# Ionisation energy, electron affinity, minimum direct gap and mean nearest-neighbour distance of films with (100) faces that contain oxygen

Collected here are 12 films with (100) faces that contain oxygen together with their ionisation energy, electron affinity, minimum direct gap and mean nearest-neighbour distance, as calculated in Quantum ESPRESSO with PBE.

| crystal | crystal structure | film | ionisation energy (eV) | electron affinity (eV) | minimum direct gap (eV) | mean nearest-neighbour distance (Å) |
|---|---|---|---|---|---|---|
| SiO2(100) | C222_1 | 13.1 Å | 6.505 | 4.9 | 1.6 | 1.59 |
| NbVO5(100) | Pmn2_1 | 3.7 Å | 7.052 | 4.6 | 2.5 | 1.74 |
| LuYV2O8(100) | I-4m2 | 3.6 Å | 7.034 | 3.8 | 3.4 | 1.80 |
| TiO2(100) | I4_1/amd | 3.8 Å | 7.401 | 4.8 | 3.1 | 1.85 |
| Ga3InO6(100) | – | 12 Å, In at the surface | 6.771 | 4.7 | 2.1 | 1.90 |
| AlIn2Cu3O6(100) | C2/m | 21.4 Å | 5.655 | 5.5 | 0.2 | 1.90 |
| ScGaO3(100) | C2/m | 12.7 Å | 6.481 | 3.0 | 3.4 | 1.90 |
| LaAlO3(100) | I4/mcm | 10.8 Å | 6.132 | 2.4 | 3.8 | 1.99 |
| SnO2(100) | Pbcn | 4.8 Å | 7.855 | 6.5 | 1.4 | 2.00 |
| YTaO4(100) | P2_1 | 10.3 Å | 6.751 | 3.6 | 3.1 | 2.01 |
| ZrHfO4(100) | P2_1 | 15.3 Å | 7.230 | 3.7 | 3.5 | 2.06 |
| Mg5ZnO6(100) | C2/m | 13.6 Å | 4.430 | 2.7 | 1.7 | 2.08 |

On the whole, the electron affinity is smaller where the minimum direct gap is larger, although the rule is not strict. LuYV2O8(100) and Mg5ZnO6(100) provide a counterexample. The minimum direct gap of LuYV2O8(100) is larger (3.4 eV against 1.7 eV), but the electron affinity of LuYV2O8(100) is larger (3.8 eV against 2.7 eV). The largest minimum direct gap belongs to LaAlO3(100) (3.8 eV) and the smallest to AlIn2Cu3O6(100) (0.2 eV).